**Computed distance to the site's neighbours, density of states near the Fermi level and change in volume per atom for point defects in crystals that contain hafnium**

For 11 point defects in crystals that contain hafnium, the table gives the distance to the site's neighbours, density of states near the Fermi level and change in volume per atom as calculated with PBE in Quantum ESPRESSO 7.5.

| crystal | crystal structure | defect | mean distance to neighbours (Å) | DOS within 0.4 eV of the Fermi level (states/eV per atom) | change in volume (%) |
|---|---|---|---|---|---|
| Zr2Hf2CN3 | R3m | 16.7% O | 2.326 | 0.32 | 0.118 |
| ZrHf | WC type | 12.5% Ta | 3.147 | 1.08 | -1.280 |
| HfMoC | P3m1 | O-doped, cell of 27 atoms | 2.253 | 0.53 | -0.033 |
| Hf3TiCN3 | P4mm | 16.7% Nb | 2.257 | 0.34 | -1.363 |
| ZrHfTa2Si4 | Pmm2 | 25% Nb, +2% biaxial strain in the (001) plane | 2.882 | 0.48 | -0.172 |
| HfTiSi2Ge2 | F222 | 25% W | 2.748 | 0.32 | -2.420 |
| ZrHf5N6 | P-6m2 | 20% W | 2.198 | 0.35 | -2.429 |
| Hf2CN | P4/mmm | Cl-doped, cell of 32 atoms | 2.529 | 0.23 | 3.044 |
| HfTaNb2C4 | Cmmm | 12.5% O | 2.353 | 0.30 | 0.168 |
| ZrHf2C3 | Immm | S-doped, cell of 30 atoms | 2.498 | 0.16 | 2.523 |
| HfAl3 | I4/mmm | 25% Zr | 2.909 | 0.30 | 0.368 |

The change in volume per atom ranges from -2.429 % for ZrHf5N6 with 20% W to 3.044 % for Cl-doped Hf2CN. A larger change in volume per atom mostly goes with a lower density of states near the Fermi level.

The tendency does not hold for O-doped HfMoC and HfTiSi2Ge2 with 25% W: the change in volume per atom of O-doped HfMoC is larger (-0.033 % against -2.420 %), but its density of states near the Fermi level, 0.53 states/eV per atom, is higher than that of HfTiSi2Ge2 with 25% W, 0.32 states/eV per atom. Also contrary to the tendency, ZrHf with 12.5% Ta has a larger change in volume per atom than ZrHf5N6 with 20% W, -1.280 % compared with -2.429 %, while its density of states near the Fermi level, at 1.08 states/eV per atom, is higher than the 0.35 states/eV per atom found for ZrHf5N6 with 20% W. A mean change in volume per atom of 0.743 % holds for the 6 crystals that contain carbon, and one of -1.187 % for the others.